Calculated data: mean nearest-neighbour distance and surface energy of 16 films that contain niobium. Method: MACE-MPA-0+D3(BJ). Program: MACE.

| crystal | crystal structure | film | mean nearest-neighbour distance (Å) | surface energy (J/m²) |
|---|---|---|---|---|
| NbN(110) | I4_1md | 6.1 Å | 2.1587 | 3.4 |
| NbAlFe2(110) | Heusler | 8.4 Å | 2.4999 | 2.7 |
| TaNbP2(010) | Pc | 4.7 Å | 2.4705 | 2.6 |
| NbFeSb(110) | half-Heusler | 12.6 Å | 2.4949 | 2.3 |
| YNbO4(001) | P2_1 | 10.6 Å | 2.0335 | 2.2 |
| Li2TaNbO6(11-20) | R-3 | 7.7 Å | 1.9356 | 1.4 |
| LiNbO3(11-20) | R3c | 10.4 Å | 1.9008 | 1.3 |
| MgTaNbO6(100) | P4_2nm | 7.2 Å | 1.9316 | 1.2 |
| Sc2TaNbO8(001) | Immm | 3.4 Å | 2.0190 | 1.2 |
| LaNbO4(010) | C2/c | 17.1 Å | 1.9793 | 1.2 |
| Li2NbSbO6(11-20) | R-3 | 5.1 Å | 1.9244 | 1.1 |
| Li2NbBiO6(11-20) | R-3 | 10.4 Å | 1.9664 | 1.0 |
| Nb2O5(010) | Pmmn | 6.4 Å | 1.8894 | 0.9 |
| TaNbO5(010) | P2_1/m | 5.7 Å | 1.8884 | 0.8 |
| NbGaO4(100) | C2/m | 6.0 Å | 1.9125 | 0.7 |
| NbBiO4(010) | P2/c | 5.7 Å | 1.9745 | 0.6 |

NbAlFe2(110) has the largest mean nearest-neighbour distance in the table, 2.4999 Å. TaNbO5(010) has the smallest mean nearest-neighbour distance, 1.8884 Å. There is a tendency here. Crystals with a larger mean nearest-neighbour distance usually have a higher surface energy. NbBiO4(010) goes against this: its mean nearest-neighbour distance is larger than that of LiNbO3(11-20) (1.9745 Å against 1.9008 Å), yet its surface energy is lower (0.6 J/m² against 1.3 J/m²).